Films with (11-20) faces and their net spin moment per atom and mean nearest-neighbour distance

Below you'll find net spin moment per atom and mean nearest-neighbour distance for 12 films with (11-20) faces. These are calculated values. I used GPAW 26.7.0 with PBE.

```
crystal          crystal structure                    film  net moment per atom (μB)  mean nearest-neighbour distance (Å)
CoRh(11-20)                WC type                   5.3 Å                       1.5                                 2.47
MnZnSO(11-20)                 P3m1                   7.3 Å                       1.2                                 2.04
CoCu(11-20)                   R-3m                   3.7 Å                       0.9                                 2.38
FePd(11-20)                   R-3m                   6.8 Å                       1.7                                 2.58
MnBi(11-20)              NiAs type                   4.3 Å                       1.7                                 2.76
LiCrSeS(11-20)                 R3m                   3.6 Å                       0.8                                 2.35
MnTe(11-20)              NiAs type                   4.2 Å                       2.2                                 2.76
FeSe(11-20)              NiAs type                   5.7 Å                       0.9                                 2.36
V3Cr2B10(11-20)                  –  8 Å, Cr at the surface                       0.2                                 1.90
CrAgSe2(11-20)                 R3m                   7.5 Å                       0.8                                 2.48
MnCdPI(11-20)                 P3m1                   3.9 Å                       1.2                                 2.58
MnCrTe2(11-20)                 R3m                   6.6 Å                       2.1                                 2.66
```

Of all these crystals, MnTe(11-20) has the largest net spin moment per atom and V3Cr2B10(11-20) the smallest. The values are 2.2 μB and 0.2 μB. There is a rough trend. A larger mean nearest-neighbour distance mostly comes with a larger net spin moment per atom. The trend breaks for CrAgSe2(11-20) and MnZnSO(11-20). Their mean nearest-neighbour distances are 2.48 Å and 2.04 Å, their net spin moments per atom 0.8 μB and 1.2 μB. So CrAgSe2(11-20) has the larger mean nearest-neighbour distance but a smaller net spin moment per atom.